## Numerical experiment: maximum gap near the Fermi level and maximum atomic spin moment of point defects in crystals that contain sodium

The following table gives the maximum gap near the Fermi level and maximum atomic spin moment of 6 point defects in crystals that contain sodium. The values are results of RPBE calculations carried out in SIESTA. The crystal structures had been relaxed beforehand with PBE.

| crystal | crystal structure | defect | max. gap near the Fermi level (eV) | max. spin moment of an atom (μB) |
|---|---|---|---|---|
| Na6CuAuO4 | Cmmm | Na vacancy (site 3 of 4), cell of 47 atoms | 1.7 | 0.12 |
| NaSbO3 | Fd-3m | Na vacancy, cell of 39 atoms | 1.3 | 0.09 |
| NaO | P-62m | Na vacancy (site 1 of 2), cell of 35 atoms | 1.9 | 0.16 |
| NaSb3F10 | P6_3 | Pb-doped, cell of 28 atoms | 3.8 | 0.41 |
| NaLiNb2O6 | R3 | Li vacancy, cell of 39 atoms | 2.9 | 0.08 |
| NaLiC2 | C2 | C vacancy (site 3 of 3), cell of 23 atoms | 0.8 | 1.55 |

The maximum atomic spin moment ranges from 0.08 μB for the Li vacancy in NaLiNb2O6 to 1.55 μB for the C vacancy in NaLiC2. No clear relation between the maximum atomic spin moment and the maximum gap near the Fermi level appears in this table.